We calculated the outward shift of the neighbours, maximum shift of a host atom and defect formation energy of 13 point defects in crystals that contain antimony with PBEsol in VASP 6.6.1. The results are collected in the table below.

```
crystal      crystal structure                                                             defect  mean outward shift of neighbours (Å)  max. shift of a host atom (Å)  defect formation energy (eV)
In4SbAsP2                   Pm                                 P-on-As antisite, cell of 32 atoms                                 -0.06                           0.07                         0.022
GaIn3Sb3As                Pmm2                  In-on-Sb antisite (site 2 of 3), cell of 32 atoms                                 -0.03                           0.13                         1.192
K2AgBiSb2                P-4m2                                       Ag vacancy, cell of 23 atoms                                  0.16                           0.16                         0.594
SrCd2SbP                  P3m1                  Sb-on-Cd antisite (4-fold site), cell of 30 atoms                                  0.16                           0.17                         1.774
GeBiSbTe4                    –                 Te vacancy (next to 3 Ge), sheet, cell of 27 atoms                                  0.16                           0.20                         1.805
Ga2SbAs                  P-4m2                                As-on-Ga antisite, cell of 32 atoms                                  0.11                           0.22                         1.487
Al4GaSb5                  Imm2                  Sb-on-Al antisite (site 1 of 2), cell of 30 atoms                                  0.26                           0.33                         1.687
Al4InSb5                   R3m                         Al vacancy (site 1 of 4), cell of 29 atoms                                 -0.32                           0.36                         2.310
Al3In2SbAs4                R3m                         As vacancy (site 3 of 4), cell of 29 atoms                                 -0.33                           0.42                         2.559
Sb2TeSeS                     –  Se-on-Sb antisite (next to 3 S and 3 Se), sheet, cell of 35 atoms                                  0.07                           0.48                         1.377
GaIn2Sb3                  P3m1                                       Ga vacancy, cell of 23 atoms                                 -0.35                           0.91                         1.986
SrHfNi2Sb2                 R3m                                Ni-on-Hf antisite, cell of 24 atoms                                 -0.24                           0.96                         2.819
In4Sb3As                   R3m                         Sb vacancy (site 3 of 3), cell of 31 atoms                                 -0.30                           1.03                         2.086
```

When the crystals are compared by defect formation energy, those with a higher defect formation energy mostly also have a larger maximum shift of a host atom. The tendency does not hold for the Te vacancy in GeBiSbTe4 and the Se-on-Sb antisite in Sb2TeSeS. For the Te vacancy in GeBiSbTe4, the defect formation energy is 1.805 eV and the maximum shift of a host atom is 0.20 Å. For the Se-on-Sb antisite in Sb2TeSeS, they are 1.377 eV and 0.48 Å. So the Te vacancy in GeBiSbTe4 has the higher defect formation energy but the smaller maximum shift of a host atom.